Data set of crystals that contain palladium: density, mean nearest-neighbour distance and density of states near the Fermi level

This table lists the density, mean nearest-neighbour distance and density of states near the Fermi level of 9 crystals that contain palladium. All values were calculated with PBE in VASP.

| crystal | structure | density (g/cm³) | mean nearest-neighbour distance (Å) | DOS within 0.2 eV of the Fermi level (states/eV per atom) |
|---|---|---|---|---|
| HfPd5 | F-43m | 11.947 | 2.740 | 0.71 |
| Hf2CoPd3Si4 | C222 | 9.221 | 2.447 | 0.48 |
| Pd2Pt2Te2SeS | P3m1 | 9.961 | 2.693 | 0.50 |
| NiPdSi4 | R-3m | 5.139 | 2.388 | 0.34 |
| NiPdPt2Si4 | Pm | 9.540 | 2.394 | 0.30 |
| PdPtSi | P3m1 | 11.730 | 2.447 | 0.29 |
| Na2PdH2 | I4/mmm | 3.503 | 1.970 | 0.08 |
| AlPd2Ir2As | P4mm | 12.122 | 2.446 | 0.56 |
| Mn2Pd | P-3m1 | 8.103 | 2.693 | 0.90 |

As a rule, the mean nearest-neighbour distance is larger where the density of states near the Fermi level is higher. This is a tendency, not a strict law. Compare NiPdSi4 with PdPtSi. Although NiPdSi4 has the higher density of states near the Fermi level (0.34 states/eV per atom, against 0.29 states/eV per atom), its mean nearest-neighbour distance of 2.388 Å is smaller than the 2.447 Å of PdPtSi.

Some of the crystals listed exist only on paper. Calculations like these do not show which of them can be made.